### Calculated band gaps of crystals of 5 elements

For 8 crystals of 5 elements, the band gaps were calculated with LAK using VASP, and the results are collected below. The structures had been relaxed with r2SCAN before these calculations. The listed mean atomic mass derives from composition alone, not from the calculations.

```
crystal                 band gap (eV)  mean atomic mass (u)
BaCaZrNbO6 (Cm)                  0.00                 45.75
Ti2TaPd3Si2Ge (Pm)               0.00                 80.53
Cu2HgSnSeS3 (Cm)                 0.17                 77.69
HfTiNbMoO8 (P2)                  0.52                 45.27
Cs2GeSnBr2Cl4 (I4/mmm)           0.86                 75.88
La2Sc2Ga2InN7 (Imm2)             1.04                 51.43
Sc4AlGa2BN8 (P1)                 2.11                 29.32
HfSiGe2Sn4O16 (Fmmm)             2.50                 45.11
```

- Crystals with a larger band gap tend to have a lower mean atomic mass.
- Exceptions exist. One is Cs2GeSnBr2Cl4, whose band gap of 0.86 eV is larger than the 0.00 eV of BaCaZrNbO6, while its mean atomic mass of 75.88 u is higher than the 45.75 u of BaCaZrNbO6.
- The same kind of exception is seen for La2Sc2Ga2InN7 relative to HfTiNbMoO8. The band gap of La2Sc2Ga2InN7 is larger at 1.04 eV versus 0.52 eV, yet its mean atomic mass of 51.43 u is higher than the 45.27 u found for HfTiNbMoO8.